The 6 films with (001) faces in the following table were each treated with vdW-DF-cx in VASP, and the table shows the calculated density of states near the Fermi level and work function. Before these calculations, all structures were relaxed using PBE.

```
crystal	crystal structure	film	DOS within 0.2 eV of the Fermi level (states/eV per atom)	work function (eV)
W(001)	bcc	14.3 Å	0.781	4.4
CrGeTe2(001)	Pnnm	8.2 Å	0.262	4.5
Ni(001)	fcc	5.3 Å	1.711	5.0
RhGe(001)	Pnma	9.7 Å	0.540	4.6
TaNb2C3(001)	Immm	4.8 Å	0.651	4.1
CoNi3Si4(001)	P2_1/m	7.7 Å	0.455	5.2
```

The largest work function here is that of CoNi3Si4(001), 5.2 eV, and the smallest is found for TaNb2C3(001), 4.1 eV. In this table there is no clear relation between the density of states near the Fermi level and the work function.